### Bulk modulus, minimum optical phonon frequency and density of crystals that contain oxygen

This table holds calculated bulk modulus, minimum optical phonon frequency and density for 12 crystals that contain oxygen. The method was MACE-MPA-0, run in MACE. The mean atomic mass is not a calculated result. It follows directly from the formula.

| crystal | structure | bulk modulus (GPa) | mean atomic mass (u) | min. optical phonon at Γ (cm⁻¹) | density (g/cm³) |
|---|---|---|---|---|---|
| HfTiPb2O6 | Imm2 | 116.1 | 73.7 | 38 | 8.883 |
| LuScO3 | P-3m1 | 161.3 | 53.6 | 69 | 7.454 |
| HfTiNb2O8 | Cmm2 | 195.4 | 45.0 | 74 | 6.198 |
| ZrHfSn2O8 | P-4m2 | 153.1 | 52.9 | 35 | 6.087 |
| Ba2NbAlO6 | P4/mmm | 143.9 | 49.1 | 61 | 6.071 |
| Zn6CdO7 | Imm2 | 120.2 | 44.0 | 47 | 5.636 |
| CdCo2O3 | I-4m2 | 120.5 | 46.4 | 70 | 5.633 |
| Sr3NbGaO7 | I4mm | 95.9 | 44.8 | 61 | 5.210 |
| MgZn4O5 | P6_3mc | 129.1 | 36.6 | 33 | 4.913 |
| YNbSiGeO8 | I-4m2 | 192.2 | 34.2 | 114 | 4.753 |
| TiO2 | P4_2/mnm | 198.6 | 26.6 | -111 | 4.139 |
| Li2SeO4 | Cmcm | 54.1 | 22.4 | 85 | 3.241 |

The bulk modulus ranges from 54.1 GPa for Li2SeO4 to 198.6 GPa for TiO2. Knowing the bulk modulus of a crystal here does not help to guess its density. Read the minus signs with care. A negative entry here is an imaginary frequency, and it tells us that the structure is unstable as it stands.